## Properties of films with (010) faces: band gap, ionisation energy and electron affinity

The table below gives the band gap, ionisation energy and electron affinity of 10 films with (010) faces, all calculated with PBEsol+D3(BJ) in GPAW 26.7.0. Structural relaxation had been carried out earlier with r2SCAN.

| crystal | crystal structure | film | band gap (eV) | ionisation energy (eV) | electron affinity (eV) |
|---|---|---|---|---|---|
| Ag4TeSe(010) | Pc | 4.3 Å | 1.39 | 5.101 | 3.72 |
| Ga6As5P(010) | Cm | 6.0 Å | 0.29 | 5.152 | 4.86 |
| Al3GaIn2As3P3(010) | Cm | 18.2 Å | 1.07 | 5.245 | 4.18 |
| AlGa2As2P(010) | Cm | 5.9 Å | 0.35 | 5.317 | 4.97 |
| AlIn2P3(010) | Cc | 10.5 Å | 1.44 | 5.344 | 3.91 |
| Cd3Te2Se(010) | Imm2 | 13.5 Å | 1.07 | 5.355 | 4.28 |
| CsBaI3(010) | Pnma | 10.5 Å | 3.58 | 5.817 | 2.24 |
| Mg2Zn4Te3S3(010) | Cm | 6.2 Å | 2.40 | 5.876 | 3.48 |
| LiInSe2(010) | Pna2_1 | 12.6 Å | 1.82 | 6.027 | 4.21 |
| NaNO2(010) | Imm2 | 5.4 Å | 2.51 | 6.358 | 3.84 |

Crystals with a larger band gap tend to have a higher ionisation energy as well, although the relation is not strict. The tendency does not hold for Ag4TeSe(010) and AlGa2As2P(010). With a band gap of 1.39 eV, Ag4TeSe(010) exceeds AlGa2As2P(010) (0.35 eV), while its ionisation energy of 5.101 eV is lower than the 5.317 eV of AlGa2As2P(010).